# Distance to the site's neighbours and change in volume per atom in phosphorus-doped crystals

Listed are 12 phosphorus-doped crystals with their distance to the site's neighbours and change in volume per atom, as calculated with MACE-MPA-0 in MACE 0.3.16.

| crystal | crystal structure | defect | mean distance to neighbours (Å) | change in volume (%) |
|---|---|---|---|---|
| SrIn2As2 | P6_3/mmc | P-doped, cell of 30 atoms | 2.6890 | −0.8 |
| NbMnC | Pnc2 | P-doped, cell of 24 atoms | 2.3482 | 3.6 |
| Zn2SeS | P-4m2 | P-doped, −0.8% biaxial strain in the (001) plane, cell of 32 atoms | 2.2936 | −0.3 |
| BN | wurtzite | P-doped, cell of 48 atoms | 1.7928 | 5.6 |
| Ga5SbAs4 | Cm | P-doped, cell of 30 atoms | 2.4034 | −0.9 |
| CoPdO2 | R-3m | P-doped, cell of 28 atoms | 2.1494 | 3.3 |
| AlGa2N3 | I-4m2 | P-doped, cell of 30 atoms | 2.2249 | 4.5 |
| InSb | wurtzite | P-doped, cell of 36 atoms | 2.6324 | −1.7 |
| MgCo2S4 | spinel | P-doped, cell of 28 atoms | 2.3108 | 0.3 |
| Ge2Sn | P3m1 | P-doped, cell of 24 atoms | 2.5320 | −0.5 |
| PdSe2 | Pa-3 | P-doped, cell of 24 atoms | 2.4353 | −1.6 |
| BeSe | zinc blende | P-doped, cell of 54 atoms | 2.1013 | −0.2 |

Crystals with a larger change in volume per atom generally have a smaller distance to the site's neighbours. Although the change in volume per atom of P-doped NbMnC is larger than that of P-doped BeSe (3.6 % against −0.2 %), its distance to the site's neighbours is larger (2.3482 Å against 2.1013 Å). The largest change in volume per atom, 5.6 %, belongs to P-doped BN, the smallest, −1.7 %, to P-doped InSb.